**How crystals that contain aluminium differ in volume per atom and band gap**

None of the values below were measured. The volume per atom and band gap of these 11 crystals that contain aluminium were calculated with LDA in GPAW. Unlike the other columns, the mean atomic mass needs no calculation, since the formula alone fixes it.

| crystal | structure | mean atomic mass (u) | volume per atom (Å³) | band gap (eV) |
|---|---|---|---|---|
| Al9NiAgIr | P4mm | 50.1 | 14.46 | 0.00 |
| ScAl4Ni3 | Im-3m | 41.1 | 13.14 | 0.00 |
| Al8Ni6CuPt | Pmmm | 51.7 | 11.87 | 0.00 |
| AlCoRu | half-Heusler | 62.3 | 14.65 | 0.00 |
| AlGa3Sb4 | P3m1 | 90.4 | 27.82 | 0.16 |
| AlIn2Sb3 | P3m1 | 103.7 | 31.55 | 0.22 |
| AlInSbP | Pmm2 | 73.6 | 26.11 | 0.35 |
| InAlSb2 | F-43m | 96.3 | 30.65 | 0.58 |
| Al2GaP3 | P3m1 | 36.1 | 20.09 | 1.40 |
| Rb2AlInSe4 | I-42m | 78.6 | 27.00 | 2.12 |
| GaAlN2 | I-42d | 31.2 | 10.88 | 3.03 |

Set side by side, the volumes per atom and band gaps in the table do not follow each other in any obvious way. Split the table in two. The 3 crystals that contain gallium average 1.53 eV in band gap, the remainder 0.41 eV.